For 8 films with (101) faces I have computed the mean nearest-neighbour distance and surface energy with MEAM, using LAMMPS. The results are collected in the table below.

| crystal | crystal structure | film | mean nearest-neighbour distance (Å) | surface energy (J/m²) |
|---|---|---|---|---|
| TiAl(101) | P4/mmm | 11.5 Å | 2.803 | 1.49 |
| AlNi(101) | CsCl type | 12.2 Å | 2.490 | 1.65 |
| NiPt(101) | P4/mmm | 4.3 Å | 2.572 | 1.66 |
| Ni2Pd(101) | I4/mmm | 10.3 Å | 2.498 | 1.81 |
| CoPt(101) | P4/mmm | 10.9 Å | 2.597 | 1.93 |
| Al3Fe4(101) | I4/mmm | 8.7 Å | 2.488 | 1.98 |
| FePt(101) | P4/mmm | 10.9 Å | 2.613 | 2.32 |
| V8Pt(101) | I4/mmm | 11.4 Å | 2.539 | 2.69 |

No crystal in the table exceeds TiAl(101) in mean nearest-neighbour distance (2.803 Å), and none falls below Al3Fe4(101) (2.488 Å). Between mean nearest-neighbour distance and surface energy the table shows no evident connection.